Below are the work function, mean nearest-neighbour distance, surface energy and density of states near the Fermi level of 9 films with (010) faces. All values come from calculations with r2SCAN in the unnamed plane-wave code.

| crystal | crystal structure | film | work function (eV) | mean nearest-neighbour distance (Å) | surface energy (J/m²) | DOS within 0.2 eV of the Fermi level (states/eV per atom) |
|---|---|---|---|---|---|---|
| WP2(010) | Cmc2_1 | 11.1 Å | 4.9 | 2.28 | 1.54 | 0.32 |
| NiPdSi2(010) | Pmn2_1 | 16.1 Å | 4.9 | 2.33 | 1.80 | 0.37 |
| Al3Cu(010) | C2/m | 5.6 Å | 4.5 | 2.59 | 1.07 | 0.38 |
| Rh2SiGe(010) | Pmc2_1 | 6.4 Å | 4.4 | 2.31 | 2.29 | 0.39 |
| TiSi(010) | Pnma | 5.4 Å | 4.1 | 2.44 | 1.99 | 0.48 |
| ScNb2VB4(010) | Amm2 | 6.6 Å | 3.9 | 2.03 | 3.30 | 0.61 |
| VSn2(010) | Fddd | 9.5 Å | 4.1 | 2.64 | 1.06 | 0.67 |
| NbMo(010) | Cmmm | 6.9 Å | 4.7 | 2.73 | 2.72 | 1.00 |
| TiCoMo(010) | Ima2 | 11.7 Å | 3.6 | 2.45 | 2.81 | 1.11 |

The density of states near the Fermi level mostly runs against the work function: crystals with a larger work function generally show a lower density of states near the Fermi level. The trend does not hold for NbMo(010) and TiSi(010). Although NbMo(010) has the larger work function, 4.7 eV compared with 4.1 eV, its density of states near the Fermi level of 1.00 states/eV per atom is higher than that of TiSi(010), 0.48 states/eV per atom.